**Crystals that contain silicon: effective electron mass and minimum direct gap**

Calculations with AM05, run in SIESTA 5.4.2, provide the effective electron mass and minimum direct gap of the 8 crystals that contain silicon in the table below.

<table>
<tr><th>crystal</th><th>electron mass (mₑ)</th><th>minimum direct gap (eV)</th></tr>
<tr><td>Y2CdSiO6 (R-3)</td><td>0.466</td><td>3.91</td></tr>
<tr><td>Mg2TiSiO6 (Cm)</td><td>1.681</td><td>3.82</td></tr>
<tr><td>HfSiGe2O8 (P3m1)</td><td>0.500</td><td>2.88</td></tr>
<tr><td>Cd4SiGeO8 (P3m1)</td><td>0.245</td><td>0.98</td></tr>
<tr><td>SiGe2Sn3N8 (Pm)</td><td>0.204</td><td>0.91</td></tr>
<tr><td>SiGeSn2O8 (Cmm2)</td><td>0.204</td><td>0.88</td></tr>
<tr><td>SiGe2PbO8 (P3m1)</td><td>0.381</td><td>0.62</td></tr>
<tr><td>Cu4SiGeS6 (P1)</td><td>0.180</td><td>0.48</td></tr>
</table>

- The effective electron mass ranges from 0.180 mₑ for Cu4SiGeS6 to 1.681 mₑ for Mg2TiSiO6.
- When we move to crystals whose minimum direct gap is larger, the effective electron mass mostly becomes larger too.
- The tendency does not hold for SiGe2Sn3N8 and SiGe2PbO8. Although SiGe2Sn3N8 has a larger minimum direct gap (0.91 eV against 0.62 eV), its effective electron mass is smaller than that of SiGe2PbO8 (0.204 mₑ against 0.381 mₑ).